Crystals that contain lanthanum: elastic constant C11 and elastic constant C13

Take 9 crystals that contain lanthanum. Their elastic constant C11 and elastic constant C13 were worked out with PET-OMat-S in UPET 0.3.1, and that is what the table shows.

| crystal | structure | C11 (GPa) | C13 (GPa) |
|---|---|---|---|
| LaZnAuBi2 | P3m1 | 74.0 | 28 |
| LaMgGa | P-62m | 78.2 | 34 |
| LaLuS3 | P3m1 | 86.5 | 50 |
| LaNiAg | P-62m | 91.7 | 64 |
| La2Zn3Pd4Ge3 | P6/mmm | 141.8 | 65 |
| LaNi3Sn2 | P6/mmm | 146.3 | 72 |
| LaZnNi2Si | I4mm | 155.9 | 85 |
| La2AlNiO6 | R-3 | 198.8 | 91 |
| LaMg2Pt9 | R-3m | 242.1 | 106 |

The ranking by elastic constant C11 is identical to the ranking by elastic constant C13 for this whole table. If you run down the column, LaMg2Pt9 has the highest elastic constant C13 at 106 GPa, and LaZnAuBi2 has the lowest at 28 GPa.